# How films with (110) faces compare: work function, surface energy, mean nearest-neighbour distance and density of states near the Fermi level

Here are 9 films with (110) faces with their work function, surface energy, mean nearest-neighbour distance and density of states near the Fermi level. None of these numbers were measured. They come from WC calculations run in SIESTA 5.4.2.

| crystal | crystal structure | film | work function (eV) | surface energy (J/m²) | mean nearest-neighbour distance (Å) | DOS within 0.2 eV of the Fermi level (states/eV per atom) |
|---|---|---|---|---|---|---|
| FeN(110) | zinc blende | 10.5 Å | 4.9 | 1.81 | 1.78 | 0.6 |
| TiMoN(110) | I4_1md | 4.4 Å | 3.3 | 3.10 | 1.96 | 1.0 |
| NiCu(110) | P4/mmm | 10.5 Å | 4.9 | 2.52 | 2.44 | 1.7 |
| FeNi(110) | P4/mmm | 8.7 Å | 4.3 | 3.04 | 2.44 | 0.8 |
| ZnNi(110) | P4/mmm | 9.6 Å | 4.4 | 2.28 | 2.44 | 0.5 |
| Al3Rh(110) | P4/mmm | 4.0 Å | 4.3 | 1.72 | 2.61 | 0.6 |
| LiPd2Sb(110) | Heusler | 9.0 Å | 4.1 | 0.96 | 2.66 | 0.5 |
| Ti(110) | fcc | 18.6 Å | 2.7 | 2.23 | 2.81 | 1.6 |
| BaCa(110) | CsCl type | 13.1 Å | 1.1 | 0.60 | 3.82 | 1.3 |

As a rule, the work function goes down as the mean nearest-neighbour distance goes up. It is a tendency, not a law. The tendency does not hold for Al3Rh(110) and TiMoN(110). With 2.61 Å against 1.96 Å, Al3Rh(110) has the larger mean nearest-neighbour distance, but with 4.3 eV against 3.3 eV, its work function is larger.